# Crystals that contain titanium: computed net spin moments per atom

For 11 crystals that contain titanium, net spin moments per atom were calculated with PBE in SIESTA 5.4.2. The table sums up what came out. We did not relax the structures in this step. That had already been done with PBEsol. The average atomic mass needs no calculation of this kind, since the formula fixes it.

| crystal | mean atomic mass (u) | net moment per atom (μB) |
|---|---|---|
| TiF3 (ReO3 type) | 26 | 0.250 |
| TiGaO3 (R3c) | 33 | 0.197 |
| LiTi2 (P6_3/mmc) | 34 | 0.458 |
| TiNb2VO8 (Cm) | 34 | 0.178 |
| Ti2CrAl12Mo (P4/mmm) | 35 | 0.105 |
| Ti2VWO8 (C222) | 38 | 0.212 |
| Ti3CrMo2N6 (P-6) | 39 | 0.034 |
| Hf2Ti4TaNbO16 (Imm2) | 45 | 0.082 |
| ZrHfTi2VN5 (Imm2) | 49 | 0.109 |
| Ti2FeCo (P4/mmm) | 53 | 0.190 |
| Ti2Al5Cu2Rh5 (P4mm) | 62 | 0.018 |

The largest net spin moment per atom in the table belongs to LiTi2, at 0.458 μB, and the smallest to Ti2Al5Cu2Rh5, at 0.018 μB. In most cases a higher mean atomic mass goes along with a smaller net spin moment per atom. Compare Ti2FeCo with Ti2CrAl12Mo: Ti2FeCo has the higher mean atomic mass, 53 u against 35 u, and still its net spin moment per atom is larger, 0.190 μB against 0.105 μB.

These results say nothing about whether each crystal can be made. A few of them exist only on paper.